## Survey of distance to the site's neighbours, density of states near the Fermi level and change in volume per atom across zinc-doped crystals

The distance to the site's neighbours, density of states near the Fermi level and change in volume per atom tabulated here were calculated for 10 zinc-doped crystals. The calculations used PBEsol and were run in VASP.

| crystal | crystal structure | defect | mean distance to neighbours (Å) | DOS within 0.4 eV of the Fermi level (states/eV per atom) | change in volume (%) |
|---|---|---|---|---|---|
| CaHgBi | half-Heusler | Zn-doped, cell of 24 atoms | 2.985 | 0.535 | −1.26 |
| InIr3 | Cu3Au type | Zn-doped, cell of 32 atoms | 2.724 | 0.981 | −1.01 |
| Al7Ga | Cmmm | Zn-doped, cell of 32 atoms | 2.830 | 0.400 | −0.41 |
| AlNi | R-3m | Zn-doped, cell of 32 atoms | 2.588 | 0.500 | −0.29 |
| LaAl2Ge2 | P-3m1 | Zn-doped, cell of 30 atoms | 2.563 | 0.352 | −0.25 |
| La3Al11 | Immm | Zn-doped, cell of 28 atoms | 3.061 | 0.348 | −0.22 |
| Al2GaCo2 | P3m1 | Zn-doped, cell of 30 atoms | 2.401 | 0.741 | −0.02 |
| NiCuSi | half-Heusler | Zn-doped, cell of 24 atoms | 2.331 | 0.460 | 0.57 |
| Mg3MnNi2 | Fd-3m | Zn-doped, cell of 24 atoms | 2.454 | 0.605 | 0.66 |
| AlB3Sb2P2 | Cmm2 | Zn-doped, cell of 32 atoms | 2.451 | 0.147 | 2.24 |

Of the crystals listed, Zn-doped AlB3Sb2P2 has the largest change in volume per atom, at 2.24 %, and Zn-doped CaHgBi the smallest change in volume per atom, at −1.26 %. Crystals with a larger change in volume per atom tend, on the whole, to have a smaller distance to the site's neighbours. One departure from the trend involves Zn-doped La3Al11 and Zn-doped InIr3. The change in volume per atom is −0.22 % for Zn-doped La3Al11 and −1.01 % for Zn-doped InIr3, whereas the distance to the site's neighbours is 3.061 Å and 2.724 Å respectively, so the distance to the site's neighbours of Zn-doped La3Al11 is larger despite its larger change in volume per atom. In the same way, although the change in volume per atom of Zn-doped Mg3MnNi2 (0.66 %) is larger than that of Zn-doped Al2GaCo2 (−0.02 %), the distance to the site's neighbours of Zn-doped Mg3MnNi2 (2.454 Å) is larger than that of Zn-doped Al2GaCo2 (2.401 Å).